## Crystals of space group I-4m2 that contain tellurium and their calculated lattice parameter a and density

The lattice parameter a and density of the 13 crystals of space group I-4m2 that contain tellurium in the following table are calculated values, obtained with LDA as implemented in CP2K 2026.2. The mean atomic mass listed in the table is not a result of the calculations but follows directly from the chemical formula.

```
crystal      a (Å)  density (g/cm³)  mean atomic mass (u)
Sc2TeSe2      4.04              4.6                  75.1
Sc2GeTe2Se2   5.55              5.5                  82.2
Zn5TeSe4      4.02              5.6                  77.0
Sc2GeTe4      5.78              5.8                  96.1
GeSb2Te4      6.01              6.4                 118.1
GaGeSbTe4     5.89              6.5                 110.6
InGeSbTe4     5.97              6.5                 117.1
ScGeBiTe4     5.97              6.6                 119.6
Bi2TeSe2      4.36              6.7                 140.7
GeBi2Te2S2    5.81              6.7                 115.7
GeBiSbTe4     6.07              6.9                 130.5
PbBi2Te4      6.24              7.8                 162.2
Hg5Te4Se      4.54              8.1                 159.2
```

At one end of the range stands Hg5Te4Se, whose density of 8.1 g/cm³ is the highest in the table, and at the other end Sc2TeSe2, with 4.6 g/cm³. The density and the mean atomic mass tend to rise together: where the density is higher, the mean atomic mass is mostly higher too.

GeBi2Te2S2 and GeSb2Te4 go against this: GeBi2Te2S2 has the higher density of the two (6.7 g/cm³ against 6.4 g/cm³), yet its mean atomic mass is lower (115.7 u against 118.1 u). Although its atoms are heavier, GeSb2Te4 is the less dense of the two because they take up more room, with a volume per atom of 30.56 Å³ against 28.63 Å³ for GeBi2Te2S2. Density is the mean atomic mass divided by the volume per atom, so the larger volume accounts for the result. Among the 4 crystals that contain scandium, the density averages 5.6 g/cm³, whereas the others give a mean of 6.8 g/cm³.